We ran r2SCAN calculations in VASP for 9 crystals that contain fluorine. The table shows the resulting band gaps. Before these calculations, the structures were relaxed with a different method, PBEsol. The column with mean atomic mass is not a result of the calculations. It follows directly from the formula.

```
crystal,structure,band gap (eV),mean atomic mass (u)
Cd3Br4F2,I4/mmm,2.55,77.20
Na4Cl3F,Pm-3m,5.96,27.16
AgF,rock salt,0.00,63.43
K2PdF4,I4/mmm,0.00,37.23
K2YTe2F,Cmmm,1.30,73.55
CaHF,half-Heusler,5.17,20.03
Lu3Si2F,P-4m2,0.00,100.01
Na4H3F,Pm-3m,4.46,14.25
Ag4AsF,R-3m,0.00,87.57
```

Compare the band gap and mean atomic mass columns. Mostly, where the band gap is larger, the mean atomic mass is lower. Compare Cd3Br4F2 (band gap 2.55 eV, mean atomic mass 77.20 u) with K2PdF4 (band gap 0.00 eV, mean atomic mass 37.23 u). Cd3Br4F2 has the larger band gap, yet the higher mean atomic mass.